For 12 crystals that contain nitrogen, we calculated the formation energy, effective hole mass, minimum direct gap and volume per atom with r2SCAN, using VASP, and gathered the results in the table.

```
crystal,structure,formation energy (eV/atom),hole mass (mₑ),minimum direct gap (eV),volume per atom (Å³)
Ba2SrSi6N2O12,P3,-2.957,2.082,5.584,13.4
YScN2,C2,-2.062,0.373,0.999,13.1
Hf2SeN2,Immm,-1.943,0.391,2.396,17.3
LuSc3N4,P-43m,-1.842,1.665,2.738,15.1
Sc4InN5,I4/mmm,-1.740,0.385,0.605,11.7
YScAlN3,Cm,-1.717,0.439,1.340,11.5
Y2AlN3,C2/m,-1.528,0.377,1.062,13.0
YAlN2,P3m1,-1.459,1.808,2.937,14.3
YAl4Ga3N8,Cm,-1.211,3.138,3.163,11.7
YScGa4N6,Cm,-1.036,1.408,3.140,12.8
AlInBN3,P3m1,-0.523,0.588,1.415,10.5
YGa3InN5,Imm2,-0.420,0.541,1.277,11.2
```

- Hf2SeN2 has the largest volume per atom in the table, at 17.3 Å³, and AlInBN3 the smallest, at 10.5 Å³.
- Crystals with a higher formation energy tend to have a smaller volume per atom, though not in every case.
- Not every crystal fits. YAlN2 has a formation energy of −1.459 eV/atom and Sc4InN5 one of −1.740 eV/atom, so the formation energy of YAlN2 is higher. Yet the volume per atom of YAlN2 is larger: 14.3 Å³ against 11.7 Å³.
- A further case involves YScGa4N6 and YScAlN3: although YScGa4N6 has the higher formation energy, −1.036 eV/atom to the −1.717 eV/atom of YScAlN3, the volume per atom of YScGa4N6 is larger, 12.8 Å³ against 11.5 Å³.
- Averaged over the 3 crystals that contain indium, the volume per atom is 11.1 Å³. Averaged over all the others, it is 13.6 Å³.

Not all of these crystals are necessarily real. Calculations of this kind do not show which ones can be made, and a few exist only on paper.